The table below lists the work function, density of states at the Fermi level and surface energy of 10 films with (100) faces, as calculated with PBE in VASP.

| crystal | crystal structure | film | work function (eV) | DOS at the Fermi level (states/eV per atom) | surface energy (J/m²) |
|---|---|---|---|---|---|
| Cu5Pt(100) | C2/m | 12.9 Å | 4.9 | 0.361 | 1.286 |
| TiWO4(100) | P-42_1m | 9.6 Å | 5.0 | 0.368 | 0.802 |
| NiPtGe2(100) | Pmn2_1 | 3.7 Å | 4.9 | 0.389 | 0.863 |
| Al2GaPtRu2(100) | Cmmm | 10.6 Å | 4.8 | 0.429 | 1.903 |
| NiRuGe2(100) | P2_1 | 14.3 Å | 4.4 | 0.452 | 1.403 |
| GaNi2As(100) | Pmn2_1 | 10.4 Å | 4.6 | 0.492 | 1.218 |
| AlNi2As(100) | Pmn2_1 | 10.6 Å | 4.7 | 0.497 | 1.412 |
| LuZrAu4(100) | C2/m | 13.3 Å | 4.8 | 0.578 | 1.342 |
| TaMo(100) | Cmmm | 9.7 Å | 3.9 | 1.258 | 3.219 |
| Ti2NiSn(100) | Ama2 | 4.6 Å | 4.2 | 1.465 | 1.253 |

When the crystals are compared in pairs, the one with the larger work function usually has the lower density of states at the Fermi level. Compare LuZrAu4(100) and NiRuGe2(100): the work function is larger for LuZrAu4(100) (4.8 eV against 4.4 eV), whereas the density of states at the Fermi level of LuZrAu4(100) is higher (0.578 states/eV per atom against 0.452 states/eV per atom). This does not follow the tendency. Of the crystals listed, Ti2NiSn(100) has the highest density of states at the Fermi level, 1.465 states/eV per atom, and Cu5Pt(100) has the lowest density of states at the Fermi level, 0.361 states/eV per atom.